**Computed mean nearest-neighbour distance and surface energy, films with (010) faces that contain oxygen**

Below are mean nearest-neighbour distance and surface energy for 10 films with (010) faces that contain oxygen. All values come from CHGNet 0.3.0 calculations run in the chgnet package.

```
crystal         crystal structure    film  mean nearest-neighbour distance (Å)  surface energy (J/m²)
HfO2(010)                  P2_1/c   5.2 Å                                1.983                  1.853
MgZn2CdO4(010)               Amm2   7.9 Å                                1.949                  1.753
HfWO4(010)                   Cmmm   3.5 Å                                2.052                  1.127
Na2CoSnO4(010)               C2/m   7.9 Å                                2.102                  0.720
TiO2(010)                    Pbca   4.6 Å                                1.825                  0.563
Ta2O5(010)                   Cmmm  13.0 Å                                1.943                  0.488
NbAlO4(010)                  Cmmm   9.7 Å                                1.917                  0.400
TaVO5(010)                 P2_1/m   7.4 Å                                1.792                  0.373
TiNbO4(010)                  Cmmm  10.2 Å                                1.945                  0.371
MgV2O6(010)                  C2/m   6.9 Å                                1.747                  0.316
```

The surface energy ranges from 0.316 J/m² for MgV2O6(010) to 1.853 J/m² for HfO2(010). Crystals with larger mean nearest-neighbour distances mostly have higher surface energies as well. TiNbO4(010) and TiO2(010) go against this. TiNbO4(010) has the larger mean nearest-neighbour distance (1.945 Å against 1.825 Å), yet its surface energy, 0.371 J/m², is lower than that of TiO2(010), 0.563 J/m². A further case is Na2CoSnO4(010) against HfO2(010). Although Na2CoSnO4(010) has the larger mean nearest-neighbour distance (2.102 Å versus 1.983 Å), its surface energy is lower, at 0.720 J/m² compared with 1.853 J/m² for HfO2(010). MgZn2CdO4(010) and TiNbO4(010) nearly match in mean nearest-neighbour distance (1.949 Å and 1.945 Å), whereas their surface energies stand clearly apart at 1.753 J/m² and 0.371 J/m².